The table below lists the formation energy and lattice parameter a of 7 crystals of space group P-3m1 that contain palladium, as calculated with PBE in CP2K.

| crystal | formation energy (eV/atom) | a (Å) |
|---|---|---|
| Cs2PdC2 | -0.02 | 5.8181 |
| AgAuPd6Sn4 | -0.29 | 4.6611 |
| TiAl2Pd3 | -0.80 | 4.4043 |
| CoPd2Si6 | -0.23 | 3.9215 |
| PdPtSe2 | -0.18 | 3.9206 |
| Co2PdSi6 | -0.31 | 3.8041 |
| PdPtS2 | -0.14 | 3.6565 |

The values of lattice parameter a are bounded by those of Cs2PdC2 and PdPtS2, at 5.8181 Å and 3.6565 Å respectively. No clear relation between formation energy and lattice parameter a is apparent in this table.